Table contents: minimum direct gap and mean nearest-neighbour distance of 13 crystals of space group P-3m1, from optB88-vdW calculations performed with SIESTA 5.4.2. Unlike the other columns, the mean atomic mass follows from the chemical formula rather than from calculation.

| crystal | mean atomic mass (u) | minimum direct gap (eV) | mean nearest-neighbour distance (Å) |
|---|---|---|---|
| Y2CN2O2 | 35.7 | 3.99 | 1.82 |
| La2O3 | 65.2 | 3.97 | 2.45 |
| LaScAl2O6 | 33.4 | 3.90 | 1.95 |
| Mg2H2O3 | 14.1 | 3.83 | 1.46 |
| Na2CuCl3 | 36.0 | 1.96 | 2.70 |
| HfSnS4 | 70.9 | 1.52 | 2.59 |
| Sc2Ge2S5 | 43.9 | 1.16 | 2.63 |
| HfSeS | 96.5 | 1.08 | 2.63 |
| Sc2Ge2Se5 | 70.0 | 1.04 | 2.75 |
| Sc2Ge2Te5 | 97.0 | 0.78 | 2.95 |
| GeBi4Te7 | 150.1 | 0.46 | 3.12 |
| Sb2Te3 | 125.3 | 0.23 | 3.09 |
| SrCd2As2 | 92.5 | 0.15 | 2.85 |

Crystals with a larger mean nearest-neighbour distance tend to have a smaller minimum direct gap. Compared with Mg2H2O3, La2O3 has a larger mean nearest-neighbour distance (2.45 Å against 1.46 Å), while its minimum direct gap is larger (3.97 eV against 3.83 eV). The tendency is also broken by GeBi4Te7 relative to SrCd2As2: mean nearest-neighbour distance of 3.12 Å against 2.85 Å, but minimum direct gap of 0.46 eV against 0.15 eV, so the minimum direct gap of GeBi4Te7 is larger despite its larger mean nearest-neighbour distance. The minimum direct gap ranges from 0.15 eV for SrCd2As2 to 3.99 eV for Y2CN2O2.